### Computed formation energy, lattice parameter a and maximum atomic spin moment in crystals of space group P6_222

The values in this table were calculated, not taken from elsewhere: formation energy, lattice parameter a and maximum atomic spin moment for 10 crystals of space group P6_222, from PBE+U runs in VASP 6.6.1.

| crystal | formation energy (eV/atom) | a (Å) | max. spin moment of an atom (μB) |
|---|---|---|---|
| MnAgGeO4 | −1.60 | 6.345 | 3.9 |
| EuPt2B | −0.72 | 5.628 | 6.7 |
| EuPt2C | −0.30 | 5.490 | 6.7 |
| CrCuGeO4 | −1.58 | 5.566 | 3.3 |
| FeAgGeO4 | −1.50 | 6.009 | 4.2 |
| NaCoGeO4 | −1.76 | 6.015 | 3.1 |
| CrAgGeO4 | −1.58 | 6.324 | 2.9 |
| GdPt2C | −0.47 | 5.322 | 6.9 |
| NaMnAlO4 | −2.24 | 5.941 | 3.0 |
| LiFeGeO4 | −2.01 | 5.565 | 4.3 |

GdPt2C had the largest maximum atomic spin moment in the table (6.9 μB), and CrAgGeO4 had the smallest maximum atomic spin moment (2.9 μB). There was a general tendency for a larger lattice parameter a to go with a smaller maximum atomic spin moment. One exception was MnAgGeO4: its lattice parameter a was larger than that of NaMnAlO4 (6.345 Å against 5.941 Å), yet its maximum atomic spin moment was larger (3.9 μB against 3.0 μB). Averaged over the 7 crystals that contain oxygen, the maximum atomic spin moment was 3.5 μB. For the others the mean was 6.8 μB.